Effective hole mass and band gap for a set of crystals that contain indium

We calculated the effective hole mass and band gap of 7 crystals that contain indium with r2SCAN in GPAW and give the results in the table. These values rest on structures relaxed earlier with PBEsol. Mean atomic masses are given for comparison. They follow from the formula and are not an output of the calculations.

| crystal | structure | hole mass (mₑ) | band gap (eV) | mean atomic mass (u) |
|---|---|---|---|---|
| GaInBP3 | P3m1 | 0.240 | 0.413 | 48.0 |
| AlGa2In2BAs6 | Cm | 0.122 | 0.635 | 71.4 |
| GaIn2BN4 | Pm | 0.330 | 1.081 | 45.8 |
| AlGaIn6P8 | Pm | 0.211 | 1.219 | 64.6 |
| ScAl2InN4 | P3m1 | 0.767 | 2.129 | 33.7 |
| CsInO2 | P6_3/mmc | 0.995 | 2.758 | 69.9 |
| Y2Al3GaIn2O12 | R3 | 1.752 | 3.912 | 37.5 |

- Of the crystals in the table, Y2Al3GaIn2O12 has the largest band gap, 3.912 eV, and GaInBP3 the smallest, 0.413 eV.
- The effective hole mass and the band gap tend to go together. A larger effective hole mass usually comes with a larger band gap.
- Compare GaInBP3 and AlGa2In2BAs6: the effective hole mass is 0.240 mₑ for GaInBP3 and 0.122 mₑ for AlGa2In2BAs6, while the band gap is 0.413 eV and 0.635 eV. So here the larger effective hole mass goes with the smaller band gap.
- The mean band gap is 0.710 eV for the 3 crystals that contain boron and 2.505 eV for those that do not.